Using PET-MAD-S 1.6+D3(BJ) as implemented in UPET, the mean nearest-neighbour distance and density were computed for 15 crystals of space group R3m that contain sulfur. The table summarizes these values. The mean atomic mass is derived from the composition given by the formula, not from any calculation.

| crystal | mean nearest-neighbour distance (Å) | mean atomic mass (u) | density (g/cm³) |
|---|---|---|---|
| Hg5Se2S3 | 2.59 | 125.7 | 7.7 |
| In2TeS | 2.69 | 97.3 | 5.3 |
| SbAsTe2S | 2.84 | 96.8 | 5.8 |
| W4SeS7 | 2.42 | 86.6 | 7.9 |
| Cd5Se2S3 | 2.56 | 81.6 | 5.2 |
| GaInSeS | 2.50 | 73.9 | 4.9 |
| InS | 2.52 | 73.4 | 4.7 |
| GaCuTeS | 2.34 | 73.2 | 5.4 |
| SiPbCS | 2.03 | 69.8 | 5.3 |
| Ga2SeS | 2.39 | 62.6 | 4.6 |
| Zn7Se3S4 | 2.35 | 58.8 | 4.7 |
| BeCdSeS | 2.23 | 58.1 | 4.7 |
| Zn5Se2S3 | 2.35 | 58.1 | 4.7 |
| GaS | 2.33 | 50.9 | 4.0 |
| KNbS3 | 2.50 | 45.6 | 3.3 |

Among the crystals in the table, SbAsTe2S has the largest mean nearest-neighbour distance, at 2.84 Å, and SiPbCS the smallest, at 2.03 Å. A higher mean atomic mass usually goes together with a larger mean nearest-neighbour distance in this table. The comparison of SiPbCS with KNbS3 runs against this pattern. Although SiPbCS has a higher mean atomic mass (69.8 u versus 45.6 u), its mean nearest-neighbour distance of 2.03 Å is smaller than that of KNbS3 (2.50 Å). Not all of these crystals are necessarily obtainable in practice, since calculations like these cannot show that, and some exist only on paper.